# On the minimum optical phonon frequency and density of crystals of space group P3m1 that contain carbon

Calculations with the unnamed code at the PBEsol level furnish the minimum optical phonon frequency and density of the 10 crystals of space group P3m1 that contain carbon collected in the following table.

| crystal | min. optical phonon at Γ (cm⁻¹) | density (g/cm³) |
|---|---|---|
| HfMoCO | 138.8 | 11.24 |
| Hf2TiC2N | 117.2 | 10.88 |
| Hf2NbC2N | 109.1 | 11.64 |
| TaNb4CN4 | 96.4 | 9.58 |
| MoGeC2 | 77.9 | 6.52 |
| NbSi2C3 | 72.8 | 4.44 |
| VGaC2 | 68.5 | 5.22 |
| Si5GeC4 | 33.6 | 3.52 |
| HfSi5C6 | -25.7 | 4.85 |
| TaSi3Ge2C2 | -30.8 | 5.81 |

At 138.8 cm⁻¹, the minimum optical phonon frequency of HfMoCO is the highest in the table, whereas that of TaSi3Ge2C2, at -30.8 cm⁻¹, is the lowest. There is a general tendency for the density to be higher in those crystals whose minimum optical phonon frequency is higher.

Compare NbSi2C3 with TaSi3Ge2C2: the minimum optical phonon frequency is higher for NbSi2C3 (72.8 cm⁻¹, against -30.8 cm⁻¹), whereas the density is lower (4.44 g/cm³, against 5.81 g/cm³). Averaged over the 4 crystals that contain silicon, the minimum optical phonon frequency is 12.5 cm⁻¹, compared with 101.3 cm⁻¹ for the others. In the table of phonon frequencies, a negative value denotes an imaginary frequency, which indicates that the structure is not stable in this form.